This entry collects net spin moment per atom, degree of spin polarisation near the Fermi level and density of states near the Fermi level for 10 crystals that contain cobalt. The values come from PBE calculations carried out in GPAW. All structures used here had previously been relaxed with PBEsol.

```
crystal,structure,net moment per atom (μB),degree of spin polarisation (%),DOS within 0.2 eV of the Fermi level (states/eV per atom)
Al5CoCu3,P2/m,0.060,14.1,0.44
Al2CoNi,Pm,0.078,13.9,0.64
CaCoNiSb2,I-4m2,0.160,33.1,0.79
Co5Si3Ge2,C2/m,0.167,0.3,0.56
CoW5,Cmmm,0.281,17.2,0.87
CrAlCo2,Heusler,0.750,99.6,0.91
AlCo2,cubic Laves,0.803,54.2,1.24
Co2NiCu,I4/mmm,0.960,71.4,1.12
Fe3CoNi3,Cm,1.581,57.9,0.97
MnFe3Co2,P-3m1,2.044,28.2,0.95
```

On the whole, the density of states near the Fermi level tends to be higher where the net spin moment per atom is larger. MnFe3Co2 does not follow this pattern: its net spin moment per atom is larger than that of AlCo2 (2.044 μB against 0.803 μB), yet its density of states near the Fermi level is lower (0.95 states/eV per atom against 1.24 states/eV per atom). The largest net spin moment per atom here belongs to MnFe3Co2 (2.044 μB), and the smallest to Al5CoCu3 (0.060 μB).